Calculated values of density, volume per atom and isotopically pure lattice thermal conductivity at 300 K for 7 crystals that contain gallium follow. Method: PET-MAD-S 1.6, program: UPET 0.3.1. Unlike the other columns, mean atomic mass follows directly from the formula.

```json
[
  {"crystal": "GaAlN2 (R-3m)", "mean atomic mass (u)": 31, "density (g/cm³)": 5.896, "volume per atom (Å³)": 8.781, "lattice thermal conductivity at 300 K, single isotopes (W/(m K))": 11.64},
  {"crystal": "Ga3P2N (I-4m2)", "mean atomic mass (u)": 48, "density (g/cm³)": 4.662, "volume per atom (Å³)": 16.927, "lattice thermal conductivity at 300 K, single isotopes (W/(m K))": 32.67},
  {"crystal": "Ga2In3N5 (Imm2)", "mean atomic mass (u)": 55, "density (g/cm³)": 6.676, "volume per atom (Å³)": 13.779, "lattice thermal conductivity at 300 K, single isotopes (W/(m K))": 59.49},
  {"crystal": "Ga4AsP3 (P-43m)", "mean atomic mass (u)": 56, "density (g/cm³)": 4.448, "volume per atom (Å³)": 20.847, "lattice thermal conductivity at 300 K, single isotopes (W/(m K))": 43.35},
  {"crystal": "AlGa2As3 (I-4m2)", "mean atomic mass (u)": 65, "density (g/cm³)": 4.736, "volume per atom (Å³)": 22.861, "lattice thermal conductivity at 300 K, single isotopes (W/(m K))": 33.35},
  {"crystal": "GaIn3As4 (Pmm2)", "mean atomic mass (u)": 89, "density (g/cm³)": 5.498, "volume per atom (Å³)": 26.953, "lattice thermal conductivity at 300 K, single isotopes (W/(m K))": 15.26},
  {"crystal": "GaIn6As7 (R3m)", "mean atomic mass (u)": 92, "density (g/cm³)": 5.508, "volume per atom (Å³)": 27.629, "lattice thermal conductivity at 300 K, single isotopes (W/(m K))": 15.15}
]
```

- The volume per atom ranges from 8.781 Å³ for GaAlN2 to 27.629 Å³ for GaIn6As7.
- Crystals with a larger volume per atom mostly have a higher mean atomic mass as well.
- The trend breaks for Ga3P2N and Ga2In3N5. Although the volume per atom of Ga3P2N is larger, at 16.927 Å³ against 13.779 Å³, its mean atomic mass of 48 u is lower than the 55 u of Ga2In3N5.